# Calculated work function, surface energy and band gap of films with (001) faces that contain tellurium

The table lists the work function, surface energy and band gap of 9 films with (001) faces that contain tellurium, calculated with PBEsol in Quantum ESPRESSO.

| crystal | crystal structure | film | work function (eV) | surface energy (J/m²) | band gap (eV) |
|---|---|---|---|---|---|
| PdPtTe4(001) | P2_1/c | 13.3 Å | 4.616 | 0.4 | 0.000 |
| ReTe2(001) | Pa-3 | 6.5 Å | 4.016 | 0.3 | 0.000 |
| Rh3Te4(001) | C2/m | 11.8 Å | 4.777 | 1.2 | 0.000 |
| MnTe2(001) | Pa-3 | 6.3 Å | 4.452 | 0.4 | 0.000 |
| NiPt2Te3(001) | C2/m | 7.6 Å | 4.714 | 0.7 | 0.000 |
| IrTe2(001) | C2/m | 8.8 Å | 4.545 | 1.0 | 0.000 |
| ReTeS(001) | F-43m | 5.0 Å | 4.802 | 0.7 | 0.000 |
| LaTe(001) | rock salt | 9.6 Å | 2.787 | 0.5 | 0.000 |
| RuSbTe(001) | P2_1/c | 12.1 Å | 4.741 | 1.1 | 0.000 |

Of all entries, Rh3Te4(001) reaches the highest surface energy (1.2 J/m²), while ReTe2(001) shows the lowest (0.3 J/m²). In general, the surface energy rises with the work function, although not in every case. The tendency does not hold between ReTeS(001) and RuSbTe(001): the work function is 4.802 eV for ReTeS(001) and 4.741 eV for RuSbTe(001), but the surface energy is 0.7 J/m² for ReTeS(001) and 1.1 J/m² for RuSbTe(001), so ReTeS(001) has the lower surface energy. ReTeS(001) and RuSbTe(001) have nearly the same work function (4.802 eV and 4.741 eV) but clearly different values of the surface energy (0.7 J/m² and 1.1 J/m²).